The table lists the volume per atom, Young's modulus and Debye temperature of 11 crystals of space group Cmmm. All values were calculated with LDA in SIESTA.

| crystal | volume per atom (Å³) | Young's modulus (GPa) | elastic Debye temperature (K) |
|---|---|---|---|
| TaW | 16.110 | 249 | 293.8 |
| Li6IBrCl4 | 17.985 | 58 | 352.6 |
| Co2IrSn3 | 17.304 | 217 | 361.9 |
| IrRuO4 | 10.180 | 284 | 508.2 |
| GeSnO4 | 10.776 | 199 | 508.2 |
| HfGeO4 | 10.812 | 294 | 564.1 |
| ReW2O9 | 13.276 | 348 | 605.9 |
| ZrGeO4 | 11.017 | 275 | 642.3 |
| ScNbO4 | 11.513 | 246 | 647.7 |
| Mg3ZnO4 | 9.198 | 294 | 808.0 |
| V4CN3 | 8.423 | 490 | 899.2 |

Crystals with a higher Young's modulus mostly have a higher Debye temperature as well. This is a tendency, not a strict rule. Compare TaW with GeSnO4. The Young's modulus of TaW is higher, 249 GPa against 199 GPa. But the Debye temperature of TaW is lower, 293.8 K against 508.2 K.